**Overview of volume per atom and density for crystals that contain zirconium**

The table below gives the volume per atom and density of 17 crystals that contain zirconium, all calculated with PET-OMAD-S in UPET.

```
crystal               volume per atom (Å³)  density (g/cm³)
ZrNb (R-3m)                           19.9            7.701
Zr2S (P6_3/mmc)                       19.7            6.029
ZrHfIn2Si2 (P-3m1)                    18.8            8.165
Zr8Mo4CN3 (P-3m1)                     15.6            7.767
Ba2ZrPbO6 (Fm-3m)                     15.1            7.336
ZrHfSn2Pb4O12 (Amm2)                  14.0            9.085
BaSrZrTiO6 (F-43m)                    13.2            5.785
ZrHfO4 (Cmmm)                         12.5            7.366
Zr2CN (R-3m)                          12.2            7.066
Zr5HfCN5 (P3m1)                       11.9            8.357
ZrBe5 (R32)                           11.5            3.279
ZrMoC2 (R-3m)                         11.3            7.789
Zr3Nb3CN5 (Cm)                        11.2            7.854
Zr2Nb3CN4 (Immm)                      11.2            7.872
ZrHfO4 (Pmmn)                         11.0            8.414
ZrRuN2 (R-3m)                         10.4            8.832
ZrWH2O6 (R-3)                          9.1            6.842
```

The volume per atom and the density seem to vary quite independently of each other in these crystals. Density here is mean atomic mass over volume per atom, with mass in u and volume in Å³. Multiplying that ratio by 1.6605 puts it in g/cm³. With a volume per atom of 11.5 Å³, ZrBe5 is very close to ZrMoC2 at 11.3 Å³. Their density is another matter, at 3.279 g/cm³ and 7.789 g/cm³ respectively. The density is highest for ZrHfSn2Pb4O12, at 9.085 g/cm³, and lowest for ZrBe5, at 3.279 g/cm³.